**Crystals of space group Fddd: lattice parameter c, lattice parameter b and formation energy**

The table below lists the lattice parameter c, lattice parameter b and formation energy of 6 crystals of space group Fddd, all calculated with RPBE in SIESTA 5.4.2.

\begin{tabular}{lrrr}
\hline
crystal & c (Å) & b (Å) & formation energy (eV/atom) \\
\hline
NaC8 & 18.79 & 8.741 & -0.072 \\
CsC8 & 24.43 & 8.732 & -0.161 \\
KC8 & 21.73 & 8.739 & -0.127 \\
Al2Co & 16.23 & 8.798 & -0.395 \\
RbC8 & 23.02 & 8.736 & -0.134 \\
BaC8 & 20.96 & 8.764 & -0.160 \\
\hline
\end{tabular}

The lattice parameter c and the lattice parameter b broadly run against each other here: where the first is larger, the second is usually smaller. One pair that goes against the trend is BaC8 and NaC8. The lattice parameter c is 20.96 Å for BaC8 and 18.79 Å for NaC8, while the lattice parameter b is 8.764 Å and 8.741 Å, so the lattice parameter b of BaC8 is larger despite its larger lattice parameter c.